The table lists the defect formation energy and gap between filled and empty levels of 8 point defects in crystals that contain beryllium, all calculated with PBEsol in GPAW 26.7.0.

```
crystal     crystal structure                                                                           defect  defect formation energy (eV)  gap between filled and empty levels (eV)
Zn2BeCd3S6               P3m1                                Zn-on-Cd antisite (site 2 of 3), cell of 36 atoms                        -0.510                                       1.4
Zn2BeCdS4                P3m1                                                     Cd vacancy, cell of 31 atoms                         2.910                                       0.0
ZrBeSi                   Cmcm  Be-on-Si antisite, +0.75% biaxial strain in the (10-10) plane, cell of 24 atoms                         1.552                                       0.0
BeSiAs2                 I-42d                                              Si-on-Be antisite, cell of 32 atoms                         2.207                                       0.0
Zn3BeSeS3                P3m1                                 Se-on-S antisite (site 2 of 3), cell of 32 atoms                         0.462                                       2.0
Zn2BeHgTe4                 Pm                                                Te interstitial, cell of 33 atoms                         1.409                                       0.9
BeTe                 wurtzite                                                Be interstitial, cell of 49 atoms                         3.634                                       0.7
Be2SiGeAs4                I-4                                Si-on-Be antisite (site 2 of 2), cell of 40 atoms                         2.179                                       0.0
```

Among the 3 crystals that contain silicon, the mean gap between filled and empty levels is 0.0 eV. The other crystals give a mean of 1.0 eV. There is a tendency for the defect formation energy to be lower in crystals whose gap between filled and empty levels is larger. Compare the Be interstitial in BeTe with the Be-on-Si antisite in ZrBeSi: a larger gap between filled and empty levels for the Be interstitial in BeTe (0.7 eV against 0.0 eV) comes with a higher defect formation energy (3.634 eV against 1.552 eV). Each defect is neutral. Atoms removed or added are exchanged with the pure elements, and the energies refer to this exchange.